Results for crystals of space group I-42m, mean nearest-neighbour distance, lattice parameter c and formation energy

The table lists the mean nearest-neighbour distance, lattice parameter c and formation energy of 6 crystals of space group I-42m. All values were calculated with SG4 in VASP.

| crystal | mean nearest-neighbour distance (Å) | c (Å) | formation energy (eV/atom) |
|---|---|---|---|
| Ag2HgSnSe4 | 2.5928 | 12.1412 | −0.188 |
| In4GeSb2Te | 2.7032 | 12.8977 | −0.031 |
| Cu2HgSnSe4 | 2.4496 | 11.3865 | −0.241 |
| In4GeBi2Te | 2.7325 | 13.1275 | 0.043 |
| Cu2ZnSnSe4 | 2.4173 | 11.3095 | −0.342 |
| GaAgHg2Te4 | 2.6966 | 12.5969 | −0.153 |

Of all entries, the mean nearest-neighbour distance of In4GeBi2Te is largest (2.7325 Å). That of Cu2ZnSnSe4 is smallest (2.4173 Å). The lattice parameter c and the mean nearest-neighbour distance give the same ranking of the crystals. Every position agrees.